### Ionisation energy, electron affinity and minimum direct gap of films that contain oxygen

For 7 films that contain oxygen, the table gives the ionisation energy, electron affinity and minimum direct gap as r2SCAN calculations in VASP yield them.

| crystal | crystal structure | film | ionisation energy (eV) | electron affinity (eV) | minimum direct gap (eV) |
|---|---|---|---|---|---|
| SnO2(100) | Pbcn | 7.1 Å | 8.30 | 6.5 | 1.946 |
| ZnO(110) | P4_2/mnm | 5.9 Å | 6.55 | 4.6 | 1.930 |
| Sr2TiSnO6(100) | P4/mbm | 11.3 Å | 6.53 | 3.6 | 2.954 |
| HfO2(100) | Pca2_1 | 10.4 Å | 7.42 | 2.8 | 4.668 |
| MgO(001) | rock salt | 8.3 Å | 5.45 | 1.2 | 4.249 |
| La3LuO6(010) | Cm | 3.8 Å | 4.33 | 1.1 | 3.358 |
| CaAl2O4(010) | P2_1/m | 7.5 Å | 5.59 | 1.0 | 4.595 |

A larger electron affinity usually goes with a higher ionisation energy, although the trend is not strict. Compare ZnO(110) with HfO2(100): the electron affinity of ZnO(110), 4.6 eV, exceeds that of HfO2(100), 2.8 eV, yet the ionisation energy of ZnO(110), 6.55 eV, is lower than the 7.42 eV of HfO2(100).